### Computed densities of states near the Fermi level for a set of crystals of space group P3m1

We calculated the densities of states near the Fermi level of 13 crystals of space group P3m1 with r2SCAN+rVV10, using VASP, and collect the results in the table below. Prior to these calculations, the crystal structures were relaxed with rVV10. The mean atomic mass listed in the table is not a calculated quantity but follows directly from the chemical formula.

| crystal | mean atomic mass (u) | DOS within 0.2 eV of the Fermi level (states/eV per atom) |
|---|---|---|
| ReWTe2S2 | 115 | 0.51 |
| CdGe2SnO5 | 51 | 0.08 |
| Mo2SeS3 | 61 | 0.41 |
| SiC | 20 | 0.16 |
| ZrSi4Ge2C3 | 38 | 0.28 |
| Si3SnPbC3 | 56 | 0.19 |
| Si3Ge2SnC2 | 47 | 0.17 |
| Sn2TeSe2S | 93 | 0.52 |
| NbWTeSe3 | 107 | 0.54 |
| TaC | 96 | 0.63 |
| Si3Ge2PbC2 | 58 | 0.16 |
| HfC | 95 | 0.34 |
| NbReTeSe3 | 107 | 0.82 |

In general, the density of states near the Fermi level increases with the mean atomic mass, so that a higher mean atomic mass mostly goes along with a higher density of states near the Fermi level. This trend is not without exceptions. Si3Ge2PbC2 has a higher mean atomic mass than ZrSi4Ge2C3 (58 u against 38 u), yet its density of states near the Fermi level is lower (0.16 states/eV per atom against 0.28 states/eV per atom). A mean density of states near the Fermi level of 0.60 states/eV per atom is found for the 4 crystals that contain tellurium, and one of 0.27 states/eV per atom for all others.